We ran LDA calculations in VASP for 17 crystals of three elements. The table gives the resulting minimum direct gap and formation energy for each of them.

```
crystal   structure  minimum direct gap (eV)  formation energy (eV/atom)
MgSiO3         C2/c                      4.9                      −3.202
SrSnO3       I4/mcm                      2.1                      −2.637
Li5CuCl6       C2/m                      2.9                      −1.752
ScAlN2        P-6m2                      1.9                      −1.752
MgRh2O4      spinel                      1.0                      −1.618
Y3InN4         R-3m                      1.3                      −1.589
AgTcO4       I4_1/a                      1.2                      −1.380
Mg3ZnS4        P3m1                      2.6                      −1.348
Mg3TeS2        P3m1                      1.2                      −1.235
AlBN2         P-6m2                      2.3                      −0.648
IrSbS        Pmn2_1                      0.9                      −0.565
MgHgTe2         R3m                      0.3                      −0.480
MgZn4Te5      I-4m2                      1.4                      −0.471
Al6Sb5As       P3m1                      0.4                      −0.171
TiSi2C3        P3m1                      1.1                      −0.121
Si14GeSn      P-42m                      0.2                       0.035
Si4GeSn5       Imm2                      0.4                       0.108
```

The formation energy and the minimum direct gap pull in opposite directions. A higher formation energy usually means a smaller minimum direct gap. Not every crystal fits, though. AlBN2 has a formation energy of −0.648 eV/atom against −1.618 eV/atom for MgRh2O4, but its minimum direct gap, at 2.3 eV, is larger than the 1.0 eV of MgRh2O4.